All values of band gap, mean nearest-neighbour distance and effective hole mass in this table come from PBE+D3(BJ) calculations performed with GPAW on 6 sheets that contain germanium.

| crystal | form | band gap (eV) | mean nearest-neighbour distance (Å) | hole mass (mₑ) |
|---|---|---|---|---|
| GeSn3Se4S4 | single layer | 0.58 | 2.5589 | 0.361 |
| GeS2 | 3 layers | 1.17 | 2.2529 | 0.698 |
| GeAsSe | 3 layers | 1.56 | 2.4132 | 1.303 |
| GeSn3Se8 | single layer | 0.42 | 2.6588 | 0.342 |
| GeP | 3 layers | 0.55 | 2.3625 | 0.289 |
| GePbAs2 | single layer | 0.67 | 2.5722 | 0.309 |

Moving to entries with a larger band gap, one usually finds that the effective hole mass is larger as well. Compared with GeSn3Se8, GeP has a larger band gap (0.55 eV vs. 0.42 eV) and still a smaller effective hole mass (0.289 mₑ vs. 0.342 mₑ), contrary to the trend. Across the table, the band gap ranges from 0.42 eV for GeSn3Se8 to 1.56 eV for GeAsSe.